Defect formation energy, density of states near the Fermi level and maximum shift of a host atom for a set of point defects in crystals that contain niobium

This table holds calculated values for 11 point defects in crystals that contain niobium. It gives their defect formation energy, density of states near the Fermi level and maximum shift of a host atom. PBE+D3(BJ) in GPAW was used.

| crystal | crystal structure | defect | defect formation energy (eV) | DOS within 0.4 eV of the Fermi level (states/eV per atom) | max. shift of a host atom (Å) |
|---|---|---|---|---|---|
| NbWS4 | P-6m2 | S vacancy (next to 3 Nb), cell of 23 atoms | 2.84 | 0.3 | 0.27 |
| NbW2MoS8 | P-6m2 | Nb interstitial, cell of 37 atoms | 1.29 | 0.4 | 1.43 |
| NbMoSe2S2 | P3m1 | S vacancy (next to 3 Mo), cell of 23 atoms | 3.64 | 0.5 | 0.06 |
| NbMoS4 | P-6m2 | Nb vacancy, cell of 23 atoms | 5.73 | 0.3 | 0.06 |
| NbWSe4 | P-6m2 | W vacancy, cell of 23 atoms | 4.73 | 0.7 | 0.07 |
| Ta3NbSe8 | P-6m2 | Nb-on-Ta antisite (site 1 of 2), cell of 36 atoms | -0.13 | 0.6 | 0.01 |
| TaNbW2Se8 | P-6m2 | Se vacancy (site 4 of 4), cell of 35 atoms | 3.11 | 0.4 | 0.06 |
| TaNbTe4 | P-6m2 | Ta vacancy, cell of 23 atoms | 2.14 | 0.6 | 0.13 |
| NbMoSe4 | P-6m2 | Se vacancy (next to 3 Nb), cell of 23 atoms | 2.60 | 0.3 | 0.29 |
| HfNbS4 | P-3m1 | Li interstitial, cell of 25 atoms | -1.99 | 0.4 | 0.14 |
| NbWSe2S2 | P-6m2 | S-on-Se antisite, cell of 24 atoms | -0.62 | 0.4 | 0.02 |

The defect formation energy is highest for the Nb vacancy in NbMoS4 (5.73 eV) and lowest for the Li interstitial in HfNbS4 (-1.99 eV). The density of states near the Fermi level and the defect formation energy show no clear relation in this table. Defect energies here are for neutral defects. Atoms come from or go to the pure elements.